Listed below are 9 crystals with the Heusler structure, each with its Fermi velocity, volume per atom, maximum zone-centre phonon frequency without LO shift and minimum optical phonon frequency, all calculated with PBEsol as implemented in GPAW.

| crystal | mean Fermi velocity (×10⁵ m/s) | volume per atom (Å³) | max. phonon at Γ, no LO shift (cm⁻¹) | min. optical phonon at Γ (cm⁻¹) |
|---|---|---|---|---|
| ScGaAg2 | 6.40 | 17.1 | 219.94 | 102.48 |
| Li2CdPb | 10.55 | 19.1 | 292.67 | 72.75 |
| LiSc2Ru | 4.00 | 16.9 | 397.32 | 160.69 |
| TiCo2Hg | 2.88 | 13.4 | 234.46 | 195.40 |
| Ni2ReSi | 2.54 | 11.8 | 243.60 | 163.42 |
| LiAgPd2 | 3.31 | 14.7 | 343.83 | 127.75 |
| CrRu2Si | 1.29 | 12.6 | 305.24 | 251.79 |
| LiCdPd2 | 10.09 | 15.1 | 356.13 | 130.62 |
| Li2AgSn | 10.80 | 16.6 | 355.78 | 82.45 |

- A higher Fermi velocity is, for the most part, accompanied by a larger volume per atom.
- LiCdPd2 departs from this trend. Its Fermi velocity is higher than that of LiSc2Ru (10.09 ×10⁵ m/s against 4.00 ×10⁵ m/s), yet its volume per atom is smaller (15.1 Å³ against 16.9 Å³).
- Li2CdPb stands at the upper end of the range, with a volume per atom of 19.1 Å³, and Ni2ReSi at the lower end, with 11.8 Å³.